Longitudinal speed of sound, elastic constant C12, Young's modulus and Debye temperature of crystals that contain rhodium

The table lists the longitudinal speed of sound, elastic constant C12, Young's modulus and Debye temperature of 19 crystals that contain rhodium. All values were calculated with SevenNet-l3i5 in SevenNet.

```
crystal	longitudinal speed of sound (km/s)	C12 (GPa)	Young's modulus (GPa)	elastic Debye temperature (K)
FeRhSi (P-62m)	5.427	158.94	126	345
Zr3Al3PdRh2 (P-62m)	4.907	145.04	66	238
Cu2PtRh (R3m)	4.621	170.61	165	304
Al4CuRh (I422)	5.450	125.46	61	283
AlRh (CsCl type)	5.766	187.21	134	348
Ta2Al3Rh (P6_3/mmc)	5.006	123.34	159	331
PtRhRu2 (I4/mmm)	5.284	254.73	245	345
CuRh (WC type)	5.183	179.73	166	343
EuAl9PdRh (P-6m2)	4.943	93.02	59	277
TiRh7 (Fm-3m)	5.742	218.66	236	387
Al3Ni2Rh (P-3m1)	5.700	138.38	103	342
TaCo2Rh (P4/mmm)	4.821	183.11	162	307
AlCuRh2 (P4/mmm)	5.526	85.86	199	402
Al3NiPtRh (P4mm)	4.992	182.14	85	258
Al2CoRh (P4/mmm)	6.421	161.59	192	457
CoRh (WC type)	5.140	136.17	196	377
Rh3Ge2Se2 (R-3m)	3.691	54.88	80	243
Co2NiRh (P3m1)	5.814	204.55	208	413
Al4CoNiRh2 (I4mm)	5.955	109.59	143	392
```

The longitudinal speed of sound ranges from 3.691 km/s for Rh3Ge2Se2 to 6.421 km/s for Al2CoRh. In most cases, the crystal with the higher Debye temperature also has the higher longitudinal speed of sound. CoRh and Al3Ni2Rh go against this tendency. The Debye temperature of CoRh is higher, at 377 K against 342 K. Yet its longitudinal speed of sound is lower, at 5.140 km/s against 5.700 km/s.

Not every crystal here has necessarily been made. The calculations cannot tell us which ones can be. Some exist only on paper.